# Volume per atom and density of states near the Fermi level across crystals that contain nitrogen

Calculations with optB86b-vdW, run in VASP 6.6.1, supply the volume per atom and density of states near the Fermi level of the 10 crystals that contain nitrogen in the table. The mean atomic mass in the table follows from the formula and not from the calculations.

```
crystal     structure  mean atomic mass (u)  volume per atom (Å³)  DOS within 0.2 eV of the Fermi level (states/eV per atom)
TiMoN2          P-3m1                 42.96                  9.77                                                      0.301
MgZr2BrN3      P4/mmm                 46.95                 14.33                                                      0.178
Ti4ZnSnN2       P-6m2                 50.45                 13.64                                                      0.589
Zr3C2N         I4/mmm                 51.95                 12.64                                                      0.229
MgZr2IN3       P4/mmm                 53.67                 15.37                                                      0.230
Hf2Ti3C2N3     I4/mmm                 56.66                 10.74                                                      0.364
TaNb3N4         P-6m2                 64.46                 10.97                                                      0.081
ZrW2N3         I4/mmm                 83.49                 10.73                                                      0.527
ZrTiW2N2         Amm2                 89.13                 13.15                                                      0.689
ZrW2MoN2         Amm2                 97.14                 13.19                                                      0.621
```

The volume per atom ranges from 9.77 Å³ for TiMoN2 to 15.37 Å³ for MgZr2IN3. Knowing the volume per atom of a crystal here tells little about its mean atomic mass. Whether all of these crystals can be made is a question that calculations of this kind do not answer, and some of them exist only on paper.